# Outward shift of the neighbours and maximum gap near the Fermi level of point defects in crystals that contain magnesium

This table gives 13 point defects in crystals that contain magnesium with their outward shift of the neighbours and maximum gap near the Fermi level, calculated in the unnamed code with r2SCAN.

| crystal | crystal structure | defect | mean outward shift of neighbours (Å) | max. gap near the Fermi level (eV) |
|---|---|---|---|---|
| Mg7ZnO8 | Cmmm | Zn-on-Mg antisite (site 4 of 4), cell of 64 atoms | 0.02 | 4.405 |
| Mg2ZnO3 | P-3m1 | Mg-on-Zn antisite, cell of 48 atoms | -0.02 | 3.910 |
| MgZnO2 | R-3m | Mg-on-Zn antisite, cell of 64 atoms | -0.02 | 3.465 |
| MgZn2O3 | I-4m2 | O vacancy (next to 4 Zn), −2.4% biaxial strain in the (001) plane, cell of 29 atoms | -0.22 | 2.763 |
| Mg2Al3InO8 | Cm | O vacancy (site 7 of 8), cell of 55 atoms | -0.04 | 2.455 |
| MgZnSn2O6 | R3 | Zn-on-Sn antisite (site 2 of 2), cell of 40 atoms | -0.01 | 2.306 |
| MgZn4O5 | I-4 | Mg-on-Zn antisite, cell of 40 atoms | -0.01 | 1.799 |
| Mg2Zn5O7 | R3m | O vacancy (site 3 of 7), cell of 41 atoms | -0.20 | 1.735 |
| MgIn2S4 | spinel | S vacancy, cell of 27 atoms | -0.07 | 1.557 |
| Na4Mg4Sb3P | Cm | Sb-on-P antisite, cell of 48 atoms | 0.15 | 1.064 |
| MgZn4Te2Se3 | Cm | Zn-on-Te antisite (next to 4 Zn), cell of 30 atoms | -0.17 | 0.835 |
| Mg3Sb2 | P-3m1 | Sb vacancy, cell of 44 atoms | -0.07 | 0.664 |
| MgCo2O4 | spinel | Co vacancy, cell of 27 atoms | 0.20 | 0.252 |

The largest maximum gap near the Fermi level belongs to the Zn-on-Mg antisite in Mg7ZnO8 (4.405 eV), the smallest maximum gap near the Fermi level to the Co vacancy in MgCo2O4 (0.252 eV). No clear relation between maximum gap near the Fermi level and outward shift of the neighbours shows in this table. Maximum gap near the Fermi level averages 2.566 eV over the 9 crystals that contain oxygen and 1.030 eV over the remaining ones.